Results for crystals of 5 elements: volume per atom, bulk modulus and transverse speed of sound

Using VASP 6.6.1 at the r2SCAN level, we obtain the volume per atom, bulk modulus and transverse speed of sound of 15 crystals of 5 elements, listed in the table.

```
crystal              volume per atom (Å³)  bulk modulus (GPa)  transverse speed of sound (km/s)
Ag2HgSiTe3S (Cm)                    29.36                31.6                             1.423
GaAgHg2Se3S (Cm)                    26.28                52.8                             1.535
GaAgHg2Se2S2 (Fmm2)                 25.43                57.2                             1.544
GaAgHg2SeS3 (Cm)                    24.57                58.1                             1.602
AlCdAgHgTe4 (I-4)                   32.99                43.4                             1.608
Cu2HgSiTe3S (Cm)                    25.70                53.9                             1.967
In2CdSnAs3P (Cm)                    27.70                59.0                             2.318
In2CdSnAsP3 (Cm)                    26.29                64.2                             2.529
BaSrAgSbO6 (I-4)                    14.04               120.0                             2.636
Al4Cu2AsPSe4 (C222)                 21.60                76.2                             2.915
AlGaIn2As2P2 (Fmm2)                 24.16                71.6                             2.918
Be2SiSnSb2As2 (P1)                  23.37                65.0                             3.008
HfSiGeSnO8 (Pmmm)                   10.57               242.6                             4.134
AlIn2Si3C3N3 (P31m)                 11.82               189.6                             4.974
Al2InSi3C3N3 (P31m)                 11.05               204.2                             5.819
```

The table shows a tendency for the bulk modulus to increase with the transverse speed of sound. A comparison of Be2SiSnSb2As2 and BaSrAgSbO6 runs against this tendency. Be2SiSnSb2As2 has the higher transverse speed of sound of the two (3.008 km/s against 2.636 km/s), while its bulk modulus (65.0 GPa) is lower than that of BaSrAgSbO6 (120.0 GPa). HfSiGeSnO8 has the highest bulk modulus in the table (242.6 GPa), and Ag2HgSiTe3S has the lowest bulk modulus (31.6 GPa). For the 6 crystals that contain mercury, the mean bulk modulus is 49.5 GPa, compared with 121.4 GPa for the rest.